## Bulk modulus and formation energy across a set of crystals that contain sodium

For this exercise we calculated the bulk modulus and formation energy of 12 crystals that contain sodium with r2SCAN, using the unnamed code, and collected the results in the table.

| crystal | bulk modulus (GPa) | formation energy (eV/atom) |
|---|---|---|
| NaLi2TlTe3 (P4/mmm) | 27 | −0.6172 |
| NaH3SeO5 (Cc) | 27 | −1.1155 |
| Na4MgTe2Cl2 (I4/mmm) | 29 | −1.3945 |
| Na4LiH5 (I4/mmm) | 26 | −0.2944 |
| NaTaO3 (R3c) | 144 | −2.8937 |
| NaAlSi (P4/nmm) | 44 | −0.1490 |
| NaLiAl2O4 (C222_1) | 90 | −2.8673 |
| Na3Ag2Cl5 (Immm) | 35 | −1.5139 |
| NaAsSe2 (R-3m) | 45 | −0.5760 |
| KNaTa2O6 (P4/mmm) | 211 | −2.8993 |
| NaMgF3 (Cmcm) | 72 | −3.4840 |
| Na2TaNbO6 (R3) | 131 | −2.8154 |

The formation energy is highest for NaAlSi, at −0.1490 eV/atom, and lowest for NaMgF3, at −3.4840 eV/atom. Compare the formation energy with the bulk modulus: where the first is higher, the second is usually lower. The tendency does not hold for NaAlSi and NaH3SeO5. The formation energy of NaAlSi is higher, −0.1490 eV/atom against −1.1155 eV/atom, but its bulk modulus, 44 GPa, is higher than that of NaH3SeO5, 27 GPa.